**Effective hole mass, effective electron mass and formation energy of crystals of three elements**

The table covers 14 crystals of three elements. Its columns give the effective hole mass, effective electron mass and formation energy, as calculated with PBE+D3(BJ) in CP2K.

```
crystal,structure,hole mass (mₑ),electron mass (mₑ),formation energy (eV/atom)
KIF2,R-3m,2.3,2.5,-1.916
SnSiO4,C2,4.3,0.6,-1.899
BiSbBr6,C2,1.7,0.6,-0.920
ZnSn3O4,P4mm,0.5,0.5,-1.173
CaHgCl4,P-4m2,1.1,0.4,-1.589
GaAlP2,R3m,0.3,0.3,-0.525
Al4As3P,I-42m,0.3,0.3,-0.479
BaNa2S2,P-3m1,0.9,0.3,-1.615
Al4Sb3As,P-43m,0.2,0.2,-0.145
Ga5InTe6,Cm,0.3,0.1,-0.323
Zn4Te3Se,P-43m,0.2,0.1,-0.442
In4Se3S,P3m1,0.1,0.1,-0.525
GaInSe2,Pm,0.1,0.1,-0.529
ZnHgS2,P6_3mc,0.2,0.1,-0.531
```

Among these crystals, the formation energy is highest for Al4Sb3As and lowest for KIF2. The values are -0.145 eV/atom and -1.916 eV/atom. Most crystals with a larger effective hole mass show a lower formation energy.

Compare Ga5InTe6 and GaInSe2. The effective hole mass is 0.3 mₑ for Ga5InTe6 and 0.1 mₑ for GaInSe2. The formation energy is -0.323 eV/atom for Ga5InTe6 and -0.529 eV/atom for GaInSe2. So Ga5InTe6 has the larger effective hole mass but the higher formation energy. The table holds 3 crystals that contain aluminium. The mean formation energy is -0.383 eV/atom for these and -1.042 eV/atom for the rest.